The values in the table were obtained from PBEsol calculations in VASP 6.6.1 and cover the density and volume per atom of 15 elemental crystals.

| crystal | structure | density (g/cm³) | volume per atom (Å³) |
|---|---|---|---|
| Na | P-3m1 | 1.01 | 37.8 |
| Ru | P-3m1 | 12.58 | 13.3 |
| Si | diamond | 2.32 | 20.1 |
| N | hcp | 3.47 | 6.7 |
| Ni | bcc | 9.40 | 10.4 |
| Ge | Cmmm | 6.48 | 18.6 |
| Be | diamond | 1.03 | 14.5 |
| In | diamond | 5.38 | 35.4 |
| Lu | bcc | 10.37 | 28.0 |
| Ir | diamond | 15.32 | 20.8 |
| C | C2/m | 2.17 | 9.2 |
| Au | I4/mmm | 19.14 | 17.1 |
| Ag | diamond | 6.49 | 27.6 |
| Si | Ia-3 | 2.59 | 18.0 |
| Al | C2/m | 2.77 | 16.2 |

Of the crystals in the table, Au had the highest density, at 19.14 g/cm³, and Na the lowest density, at 1.01 g/cm³. Within this set, knowing the volume per atom of a crystal said little about its density. To convert the calculated structures into densities, we divided the mean atomic mass (in u) by the volume per atom (in Å³) and multiplied by 1.6605, which gave values in g/cm³.